The table lists 6 phosphorus-doped crystals. For each one it gives the gap between filled and empty levels and maximum atomic spin moment. All values were calculated with WC in SIESTA. Before these calculations, the structures had been relaxed with PBEsol.

```
crystal,crystal structure,defect,gap between filled and empty levels (eV),max. spin moment of an atom (μB)
NaCrS2,R-3m,"P-doped, −3% biaxial strain in the (0001) plane, cell of 28 atoms",0.00,2.96
Bi2SeO2,I4/mmm,"P-doped, cell of 25 atoms",0.00,0.45
SiO2,P4_2/mnm,"P-doped, cell of 24 atoms",0.80,0.71
ZnHgO2,P3m1,"P-doped, cell of 36 atoms",0.00,0.32
Hf2TiVO8,Pm,"P-doped, cell of 24 atoms",0.19,0.86
MgTa2O6,Pmn2_1,"P-doped, cell of 36 atoms",0.33,0.53
```

Does the maximum atomic spin moment follow the gap between filled and empty levels here? Not in any clear way. P-doped NaCrS2 has the largest maximum atomic spin moment in the table, at 2.96 μB. P-doped ZnHgO2 has the smallest, at 0.32 μB.